Crystals of space group P1: volume per atom and density

We have now calculated the volume per atom and density for 15 crystals of space group P1, using PBE in VASP, and the results are collected in the table. The mean atomic mass needs no calculation, since the formula fixes it.

| crystal | volume per atom (Å³) | mean atomic mass (u) | density (g/cm³) |
|---|---|---|---|
| Zn13Au4Sn3 | 18.2 | 100 | 9.1 |
| Sb | 30.2 | 122 | 6.7 |
| Zr3AlN3 | 13.1 | 49 | 6.2 |
| Zn2Ga3Si3N8 | 11.2 | 34 | 5.0 |
| Al3GaIn3B3N10 | 11.3 | 33 | 4.9 |
| Ga3AlAs4 | 23.7 | 67 | 4.7 |
| ZnBe2Se3 | 19.4 | 53 | 4.6 |
| AlB2As3 | 16.9 | 46 | 4.5 |
| AlGa2P3 | 20.9 | 43 | 3.4 |
| TiBr3 | 35.2 | 72 | 3.4 |
| Mg5SnN2 | 17.7 | 34 | 3.1 |
| Al4N3 | 11.8 | 21 | 3.0 |
| Be2S3 | 16.0 | 23 | 2.4 |
| MgSi6C6 | 15.8 | 20 | 2.1 |
| Li2S | 15.6 | 15 | 1.6 |

The volume per atom ranges from 11.2 Å³ for Zn2Ga3Si3N8 up to 35.2 Å³ for TiBr3. On the whole, the mean atomic mass follows the volume per atom upward, although some crystals may not fit the trend. A case that breaks the pattern is MgSi6C6 next to Zn2Ga3Si3N8. Its volume per atom is larger, 15.8 Å³ compared with 11.2 Å³, and still its mean atomic mass is lower, 20 u compared with 34 u. A further exception is Mg5SnN2 compared with Zr3AlN3. Although the volume per atom of Mg5SnN2 is larger (17.7 Å³ versus 13.1 Å³), its mean atomic mass is lower (34 u versus 49 u). The 5 crystals that contain nitrogen have a mean volume per atom of 13.0 Å³, compared with 21.2 Å³ for the rest. With PBE, volumes usually come out slightly large, so the densities here are likely a bit low.